### Data set of surface energy, band gap, electron affinity and mean nearest-neighbour distance for films that contain zinc

The surface energy, band gap, electron affinity and mean nearest-neighbour distance given here for 7 films that contain zinc were obtained by calculation, using PBE as implemented in GPAW.

```json
[
  {"crystal": "ZnTe(110)", "crystal structure": "zinc blende", "film": "6.6 Å", "surface energy (J/m²)": 0.27, "band gap (eV)": 1.684, "electron affinity (eV)": 3.57, "mean nearest-neighbour distance (Å)": 2.622},
  {"crystal": "Zn3Te2Se(11-20)", "crystal structure": "P3m1", "film": "8.5 Å", "surface energy (J/m²)": 0.22, "band gap (eV)": 1.686, "electron affinity (eV)": 3.68, "mean nearest-neighbour distance (Å)": 2.529},
  {"crystal": "ZnSe2(110)", "crystal structure": "Pa-3", "film": "9.0 Å", "surface energy (J/m²)": 0.27, "band gap (eV)": 0.862, "electron affinity (eV)": 4.36, "mean nearest-neighbour distance (Å)": 2.449},
  {"crystal": "ZnSe(110)", "crystal structure": "zinc blende", "film": "12.2 Å", "surface energy (J/m²)": 0.32, "band gap (eV)": 1.652, "electron affinity (eV)": 4.05, "mean nearest-neighbour distance (Å)": 2.441},
  {"crystal": "ZnCd2S3(100)", "crystal structure": "I-4m2", "film": "6.1 Å", "surface energy (J/m²)": 0.40, "band gap (eV)": 1.792, "electron affinity (eV)": 4.07, "mean nearest-neighbour distance (Å)": 2.421},
  {"crystal": "MgZn2SeS2(100)", "crystal structure": "I-4m2", "film": "4.0 Å", "surface energy (J/m²)": 0.33, "band gap (eV)": 2.654, "electron affinity (eV)": 3.29, "mean nearest-neighbour distance (Å)": 2.315},
  {"crystal": "Zn2CdO3(010)", "crystal structure": "Imm2", "film": "20.4 Å", "surface energy (J/m²)": 0.82, "band gap (eV)": 0.501, "electron affinity (eV)": 5.55, "mean nearest-neighbour distance (Å)": 2.008}
]
```

MgZn2SeS2(100) has the largest band gap in this set, 2.654 eV, while Zn2CdO3(010) has the smallest, 0.501 eV. The electron affinity and the band gap tend to run in opposite directions here: a larger electron affinity usually comes with a smaller band gap. Not every pair follows the trend. ZnCd2S3(100), whose electron affinity is larger than that of ZnTe(110) (4.07 eV versus 3.57 eV), has a band gap of 1.792 eV, which is larger than the 1.684 eV found for ZnTe(110).